This table holds calculated values of distance to the site's neighbours, density of states near the Fermi level, substitution energy and change in volume per atom for 10 silver-doped crystals. The calculations used PBE and were run in VASP.

| crystal | crystal structure | defect | mean distance to neighbours (Å) | DOS within 0.4 eV of the Fermi level (states/eV per atom) | substitution energy (eV) | change in volume (%) |
|---|---|---|---|---|---|---|
| Fe6PdPt | P4/mmm | Ag-doped, cell of 32 atoms | 2.661 | 1.1 | 1.6 | 0.27 |
| YMg | CsCl type | Ag-doped, cell of 32 atoms | 3.123 | 1.0 | 0.5 | −1.62 |
| LaRu2Si2 | I4/mmm | Ag-doped, cell of 25 atoms | 2.545 | 0.5 | 1.5 | 0.53 |
| AlMo3 | Pm-3n | Ag-doped, cell of 32 atoms | 2.812 | 0.5 | 2.5 | 0.63 |
| Al2Ir | P4/mmm | Ag-doped, cell of 24 atoms | 2.672 | 0.4 | 2.9 | 1.62 |
| LiTi2O4 | spinel | Ag-doped, cell of 28 atoms | 2.172 | 0.4 | 4.2 | 3.69 |
| MgHgPtSi | P6_3mc | Ag-doped, cell of 32 atoms | 2.871 | 0.3 | −0.8 | −1.06 |
| SrCu2Sb2 | Cmme | Ag-doped, cell of 30 atoms | 2.843 | 0.3 | 0.1 | 1.47 |
| NaAu2 | cubic Laves | Ag-doped, cell of 24 atoms | 2.801 | 0.3 | 0.3 | 0.14 |
| CoNiSi4 | R-3m | Ag-doped, cell of 24 atoms | 2.512 | 0.3 | 3.8 | 5.22 |

- In most pairs of crystals, the one with the higher substitution energy also has the larger change in volume per atom.
- An exception appears between Ag-doped Fe6PdPt (substitution energy 1.6 eV, change in volume per atom 0.27 %) and Ag-doped SrCu2Sb2 (substitution energy 0.1 eV, change in volume per atom 1.47 %). The substitution energy is higher for Ag-doped Fe6PdPt, but its change in volume per atom is smaller.
- The change in volume per atom spans from −1.62 % for Ag-doped YMg to 5.22 % for Ag-doped CoNiSi4.

All defects are treated as neutral. Their energies refer to exchange of atoms with the pure elements.